Densities of states near the Fermi level of crystals of space group R-3m

The densities of states near the Fermi level of 10 crystals of space group R-3m in this table come from PW91 calculations in FLEUR. Atomic positions and cells were first relaxed with PBEsol. Mean atomic mass is fixed by the formula, so it is not a result of these calculations.

| crystal | mean atomic mass (u) | DOS within 0.2 eV of the Fermi level (states/eV per atom) |
|---|---|---|
| Zr2Ta3 | 145 | 1.647 |
| LaPt2Si | 139 | 0.446 |
| Pd4Pt | 124 | 1.980 |
| Hf4WC5 | 96 | 0.205 |
| Cu5Pt | 85 | 0.417 |
| Hf3Mo2N5 | 80 | 0.438 |
| Nb2SiC | 56 | 0.675 |
| Zn6AsP3 | 56 | 0.148 |
| VMoC2 | 43 | 0.563 |
| LiCdO2 | 38 | 1.104 |

Here the density of states near the Fermi level says little about the mean atomic mass. LaPt2Si and Hf3Mo2N5 have nearly the same density of states near the Fermi level, 0.446 states/eV per atom and 0.438 states/eV per atom, but their mean atomic mass differs clearly: 139 u against 80 u. The density of states near the Fermi level is highest for Pd4Pt, at 1.980 states/eV per atom, and lowest for Zn6AsP3, at 0.148 states/eV per atom.